The following table holds 9 single layers together with their mean nearest-neighbour distance and minimum direct gap, all calculated by me with RPBE+D3 in VASP 6.6.1.

| crystal | mean nearest-neighbour distance (Å) | minimum direct gap (eV) |
|---|---|---|
| As2Te3 | 2.7324 | 0.7 |
| GeSeS | 2.5045 | 0.8 |
| As2Se3 | 2.5146 | 0.9 |
| InBiTe3 | 3.0362 | 1.0 |
| As2S3 | 2.3158 | 1.3 |
| Bi2Te3 | 3.1216 | 1.3 |
| Al2PCl | 2.2628 | 1.9 |
| ZnSnBr6 | 2.6604 | 2.0 |
| LiBiCl4 | 2.7051 | 3.2 |

The mean nearest-neighbour distance and the minimum direct gap do not appear to be related in any clear way here. Although As2Te3 and LiBiCl4 have nearly equal mean nearest-neighbour distances, 2.7324 Å and 2.7051 Å, their minimum direct gaps of 0.7 eV and 3.2 eV are clearly different. Among these crystals, the mean nearest-neighbour distance of Bi2Te3 is largest, at 3.1216 Å, while that of Al2PCl is smallest, at 2.2628 Å.